## Crystals of space group Pm-3m that contain arsenic: Young's modulus and Poisson's ratio

The table below lists the Young's modulus and Poisson's ratio of 6 crystals of space group Pm-3m that contain arsenic, calculated with MACE-MPA-0 in MACE. The column for mean atomic mass came from the formula alone, not from the calculations.

<table>
<tr><th>crystal</th><th>Young's modulus (GPa)</th><th>mean atomic mass (u)</th><th>Poisson's ratio</th></tr>
<tr><td>Ca3AsN</td><td>112.03</td><td>42</td><td>0.210</td></tr>
<tr><td>La4As3N</td><td>111.41</td><td>99</td><td>0.229</td></tr>
<tr><td>La4AsN3</td><td>140.37</td><td>84</td><td>0.256</td></tr>
<tr><td>As</td><td>111.35</td><td>75</td><td>0.279</td></tr>
<tr><td>Ga3InAs4</td><td>83.84</td><td>78</td><td>0.298</td></tr>
<tr><td>GaIn3As4</td><td>73.99</td><td>89</td><td>0.312</td></tr>
</table>

Of the crystals in the table, GaIn3As4 had the highest Poisson's ratio (0.312) and Ca3AsN the lowest Poisson's ratio (0.210). Crystals with a higher Poisson's ratio mostly had a lower Young's modulus, though not in every case. The trend did not hold for La4AsN3 and Ca3AsN: La4AsN3 had the higher Poisson's ratio (0.256, against 0.210 for Ca3AsN), but its Young's modulus, 140.37 GPa, was higher than that of Ca3AsN, 112.03 GPa. The 3 crystals that contain nitrogen had a mean Poisson's ratio of 0.232, the others one of 0.296.